## Defect formation energy, maximum shift of a host atom and gap between filled and empty levels for a set of point defects in crystals that contain rubidium

Calculations with PBEsol in the unnamed code were carried out for 10 point defects in crystals that contain rubidium, and the resulting defect formation energy, maximum shift of a host atom and gap between filled and empty levels are collected in the table.

| crystal | crystal structure | defect | defect formation energy (eV) | max. shift of a host atom (Å) | gap between filled and empty levels (eV) |
|---|---|---|---|---|---|
| RbTlTe | Pnma | Tl interstitial, cell of 25 atoms | 1.076 | 0.5 | 0.0 |
| RbBF4 | Cmcm | Rb vacancy, cell of 35 atoms | 7.578 | 0.2 | 0.0 |
| RbAuIBr2 | P-1 | Br vacancy (4-fold site), cell of 29 atoms | 1.315 | 3.4 | 0.0 |
| RbMgF3 | cubic perovskite | Mg vacancy, cell of 39 atoms | 12.609 | 0.1 | 0.0 |
| Cs3RbF4 | Pm-3m | F vacancy (next to 4 Cs and 2 Rb), cell of 31 atoms | 5.919 | 0.2 | 0.1 |
| RbAsF6 | R-3 | F vacancy, cell of 23 atoms | 3.929 | 0.2 | 0.8 |
| RbKAl2F8 | Cmmm | F interstitial, cell of 25 atoms | 1.099 | 1.3 | 1.0 |
| Rb4VGaF12 | P-3m1 | O interstitial, cell of 37 atoms | 2.036 | 0.8 | 1.1 |
| Rb2IBrO6 | R3m | O interstitial, cell of 31 atoms | 1.416 | 0.7 | 1.3 |
| Cs5RbCl6 | P-3m1 | H interstitial, cell of 37 atoms | 2.236 | 0.1 | 2.4 |

When gap between filled and empty levels is compared with defect formation energy, no clear pattern is found for these crystals.

Only neutral defects are considered. Their energies are for atoms exchanged with the pure elements.